For 7 crystals of space group Imm2, Young's modulus, static permittivity and effective hole mass were calculated with PBEsol in VASP and are tabulated below.

| crystal | Young's modulus (GPa) | static relative permittivity | hole mass (mₑ) |
|---|---|---|---|
| SrSc2TiO6 | 135.9 | 22.11 | 1.62 |
| In2B3N5 | 307.7 | 14.02 | 0.76 |
| Al2GaP3 | 121.4 | 11.23 | 0.30 |
| MgCd2S3 | 48.3 | 8.45 | 0.44 |
| NaLi5S3 | 59.5 | 8.32 | 0.78 |
| CsRbO2 | 17.2 | 6.96 | 1.78 |
| CsRb5O6 | 26.8 | 6.39 | 2.33 |

The highest Young's modulus belongs to In2B3N5 (307.7 GPa), the lowest to CsRbO2 (17.2 GPa). Broadly, a crystal with a higher static permittivity also has a higher Young's modulus. Compared with In2B3N5, SrSc2TiO6 has a higher static permittivity (22.11, 14.02) and still a lower Young's modulus (135.9 GPa, 307.7 GPa).